### Calculated change in volume per atom, distance to the site's neighbours and density of states near the Fermi level for point defects in crystals that contain tin

Listed below are 16 point defects in crystals that contain tin together with their change in volume per atom, distance to the site's neighbours and density of states near the Fermi level. The values come from PBEsol calculations performed in VASP 6.6.1.

| crystal | crystal structure | defect | change in volume (%) | mean distance to neighbours (Å) | DOS within 0.4 eV of the Fermi level (states/eV per atom) |
|---|---|---|---|---|---|
| SnGeSiC | R3m | In-doped, cell of 28 atoms | 1.934 | 2.1862 | 0.126 |
| Si7Sn9 | Cmm2 | 14.3% B | −4.949 | 2.3012 | 0.155 |
| ZnSnSeC | I2_12_12_1 | 25% As | −0.609 | 2.5529 | 0.236 |
| Ni3Sn | P6_3/mmc | Al-doped, cell of 24 atoms | −1.933 | 2.5549 | 0.758 |
| Fe3Sn | Fm-3m | Pb-doped, cell of 32 atoms | 0.742 | 2.5996 | 0.890 |
| Si5Ge2Sn3 | Cm | 20% Sb | 7.568 | 2.6713 | 0.304 |
| CoCuSn2 | P-3m1 | 16.7% Zn | 2.095 | 2.6811 | 0.592 |
| IrSn2 | fluorite | 12.5% Sb | 0.319 | 2.7397 | 0.324 |
| Rh2Sn | Pnma | 25% In | −0.284 | 2.7474 | 0.738 |
| Cu5AgSn2 | Pmm2 | 25% Cd | −1.024 | 2.7865 | 0.284 |
| LiMgPdSn | F-43m | 12.5% In | 0.827 | 2.7866 | 0.251 |
| Cu3Sn | Pmmn | 12.5% Bi | 1.483 | 2.8179 | 0.255 |
| InAuSn2 | P-6m2 | 12.5% Zn | −0.390 | 2.8453 | 0.448 |
| Ag3Sn | Pmmn | Pd-doped, cell of 32 atoms | −0.712 | 2.9197 | 0.271 |
| BaSn5 | P6/mmm | 20% Ge | −4.320 | 2.9619 | 0.471 |
| CdAuSn2 | P-3m1 | Mg-doped, cell of 36 atoms | −0.261 | 2.9816 | 0.364 |

In this set of crystals, the change in volume per atom shows no clear dependence on the distance to the site's neighbours. The largest change in volume per atom in the table belongs to Si5Ge2Sn3 with 20% Sb (7.568 %), and the smallest to Si7Sn9 with 14.3% B (−4.949 %).